Point defects in crystals that contain palladium: maximum atomic spin moment and defect formation energy

The table lists the maximum atomic spin moment and defect formation energy of 6 point defects in crystals that contain palladium, which we calculate with r2SCAN in the unnamed code.

<table>
<tr><th>crystal</th><th>crystal structure</th><th>defect</th><th>max. spin moment of an atom (μB)</th><th>defect formation energy (eV)</th></tr>
<tr><td>PdN2O6</td><td>–</td><td>N vacancy, sheet, cell of 35 atoms</td><td>0.3</td><td>2.0</td></tr>
<tr><td>CoNi9Pd2</td><td>P4/mmm</td><td>Pd-on-Ni antisite (site 2 of 4), cell of 48 atoms</td><td>2.1</td><td>0.2</td></tr>
<tr><td>CoPdO2</td><td>R-3m</td><td>Co-on-Pd antisite, cell of 28 atoms</td><td>2.3</td><td>0.0</td></tr>
<tr><td>FeNi4Pd2Pt</td><td>P4mm</td><td>Fe-on-Ni antisite (next to 4 Ni, 4 Pd and 4 Pt), cell of 32 atoms</td><td>3.4</td><td>-0.4</td></tr>
<tr><td>MnPd2</td><td>Pnma</td><td>Mn-on-Pd antisite (site 1 of 2), cell of 24 atoms</td><td>4.2</td><td>-0.4</td></tr>
<tr><td>MnPd5Si</td><td>P4/mmm</td><td>Mn-on-Si antisite, cell of 28 atoms</td><td>4.3</td><td>2.5</td></tr>
</table>

In this table, the defect formation energy and the maximum atomic spin moment show no clear relation. The table places the Mn-on-Si antisite in MnPd5Si at the top in maximum atomic spin moment, with 4.3 μB, and the N vacancy in PdN2O6 at the bottom, with 0.3 μB.

The defects are neutral, and their energies refer to atoms exchanged with the pure elements.